### Crystals that contain zinc: band gaps

Here are band gaps for 6 crystals that contain zinc. None of these are measured. They were calculated with HSE06@PBE in GPAW 26.7.0. Before these calculations, the structures had been relaxed with PBE. Unlike the other columns, the mean atomic mass is not computed. The formula gives it.

| crystal | band gap (eV) | mean atomic mass (u) |
|---|---|---|
| Zn2GeP2Br2 (C2) | 1.222 | 60.7 |
| HfZn2SnO6 (Cm) | 3.427 | 52.4 |
| ZnGa4CdO8 (C2/m) | 2.329 | 41.8 |
| Zn3SiO5 (R3m) | 2.701 | 33.8 |
| MgZnO2 (P-6m2) | 2.892 | 30.4 |
| ZnBe3O4 (I-42m) | 6.166 | 19.6 |

The band gap ranges from 1.222 eV for Zn2GeP2Br2 to 6.166 eV for ZnBe3O4. Crystals with a higher mean atomic mass mostly have a smaller band gap. HfZn2SnO6 and Zn3SiO5 are one exception. The mean atomic mass of HfZn2SnO6 is higher (52.4 u against 33.8 u). But its band gap is larger (3.427 eV against 2.701 eV).

These results say nothing about whether each crystal can be made. Some of them exist only on paper.